### Volume per atom and effective electron mass across crystals that contain arsenic

This table holds volume per atom and effective electron mass for 11 crystals that contain arsenic. The values come from PW91 calculations in SIESTA 5.4.2.

| crystal | structure | volume per atom (Å³) | electron mass (mₑ) |
|---|---|---|---|
| Y2BeAs2Te | P-6m2 | 29.61 | 0.58 |
| Al4Ga3As2P5 | R3m | 22.00 | 0.39 |
| Al7As2P3N2 | Imm2 | 18.19 | 0.19 |
| Mg2AsI | P3m1 | 27.89 | 0.12 |
| Al2Ga2AsP3 | Cm | 21.89 | 0.11 |
| Al2GaInAsP3 | Cm | 23.15 | 0.11 |
| Al3Sb2As | I-4m2 | 28.23 | 0.10 |
| Ga2AsP | P-4m2 | 22.66 | 0.05 |
| Ga4SbAsP2 | I-4 | 23.95 | 0.04 |
| AlInAs2 | R3m | 26.81 | 0.03 |
| Ga4As3P | Cm | 23.30 | 0.03 |

No clear trend links volume per atom and effective electron mass across these crystals. Mean volume per atom: 22.16 Å³ for the 7 crystals that contain phosphorus, 28.13 Å³ for the rest. Whether every crystal listed can be made is not settled by these calculations. Some are known only on paper.